How crystals that contain tin compare: volume per atom and density

The unnamed code was used to compute the volume per atom and density of 15 crystals that contain tin with PBE. The table collects the results. One column needs no calculation. The mean atomic mass comes straight from the formula.

| crystal | structure | volume per atom (Å³) | density (g/cm³) | mean atomic mass (u) |
|---|---|---|---|---|
| GeSnO2 | R-3m | 15.07 | 6.2 | 55.83 |
| SiSn3Se8 | Pmmm | 27.22 | 5.2 | 84.67 |
| GeSnO4 | P-42_1m | 11.13 | 6.3 | 42.56 |
| Si10SnC | Pm | 19.41 | 2.9 | 34.30 |
| HfZn2SnN4 | Pc | 13.83 | 7.3 | 60.50 |
| Ca2Sn | P6_3/mmc | 30.37 | 3.6 | 66.29 |
| Si2SnC | Pmm2 | 17.72 | 4.4 | 46.72 |
| Si2GeSn | P-4m2 | 24.88 | 4.1 | 61.88 |
| Sn2TeSe | P4/mmm | 30.40 | 6.1 | 111.00 |
| NiCu2Sn | F-43m | 13.98 | 9.0 | 76.12 |
| Si3Sn2Pb3 | Pm | 31.83 | 6.2 | 117.91 |
| ZnSnSb2 | P-4m2 | 32.68 | 5.4 | 106.90 |
| NaSn2As2 | C2/m | 26.80 | 5.1 | 82.05 |
| CdSnTe3 | R3m | 30.88 | 6.6 | 122.78 |
| Ti5SnP6 | C2/m | 16.62 | 4.5 | 45.32 |

In most cases, the crystal with the larger volume per atom also has the higher mean atomic mass. Not every crystal fits. Si10SnC has a larger volume per atom than HfZn2SnN4, 19.41 Å³ against 13.83 Å³. Yet its mean atomic mass is lower, 34.30 u against 60.50 u. The volume per atom ranges from 11.13 Å³ for GeSnO4 up to 32.68 Å³ for ZnSnSb2.

PBE tends to overestimate volumes slightly. The densities it gives are slightly low for the same reason.